For 7 crystals that contain oxygen, the table reports the density and Young's modulus. These are calculated values: VASP was used with r2SCAN throughout.

| crystal | structure | density (g/cm³) | Young's modulus (GPa) |
|---|---|---|---|
| BaTaPO2 | P4/mmm | 7.4 | 216 |
| GaPO4 | I-4 | 3.0 | 49 |
| Ba2HfTiO6 | P4mm | 7.2 | 255 |
| SnO2 | rutile | 6.9 | 259 |
| LaLuO3 | P3m1 | 8.3 | 95 |
| SrPbO3 | cubic perovskite | 7.5 | 173 |
| Ti2SiGeO8 | I-4m2 | 4.4 | 247 |

Knowing the Young's modulus of a crystal in this set does not tell you much about its density. Of all crystals in the table, LaLuO3 has the highest density (8.3 g/cm³) and GaPO4 the lowest (3.0 g/cm³).

Some of these crystals exist only on paper, and calculations of this kind do not show which of them can be made.